In this round I calculated maximum atomic spin moment and maximum gap near the Fermi level for 11 point defects in crystals that contain magnesium using SIESTA with PBEsol+D3(BJ), and I list the values here. Before these calculations, the structures had been relaxed with PBEsol.

```
crystal    crystal structure                                                             defect  max. spin moment of an atom (μB)  max. gap near the Fermi level (eV)
MgO                rock salt                                          N-doped, cell of 32 atoms                             0.563                               3.886
MgZn4O5                  R3m                         Zn vacancy (site 4 of 4), cell of 29 atoms                             0.388                               1.198
Mg2Zn3O5                Imm2                         Zn vacancy (site 1 of 2), cell of 29 atoms                             0.337                               1.881
MgCdSeS                 P3m1                                         Cu-doped, cell of 36 atoms                             0.309                               1.375
Mg2SiGeN4               P2_1                         Mg vacancy (site 1 of 2), cell of 31 atoms                             0.445                               2.771
MgZnO2                  R-3m  N-doped, −3% biaxial strain in the (0001) plane, cell of 28 atoms                             0.424                               2.419
MgGeO3                  Cmcm                                       Mg vacancy, cell of 29 atoms                             0.364                               2.451
Mg2GeSnN4                 Pc                                                             25% Cu                             0.456                               0.892
Mg5ZnO6                 Amm2                                         Au-doped, cell of 48 atoms                             0.425                               0.800
LiMgN                   Pnma                                       Mg vacancy, cell of 23 atoms                             0.376                               2.164
Mg2ZnO3                 Immm                                          N-doped, cell of 30 atoms                             0.413                               2.439
```

N-doped MgO comes out with the largest maximum atomic spin moment in the table, 0.563 μB, while the smallest maximum atomic spin moment, 0.309 μB, belongs to Cu-doped MgCdSeS. I see no clear relation between maximum atomic spin moment and maximum gap near the Fermi level in this table.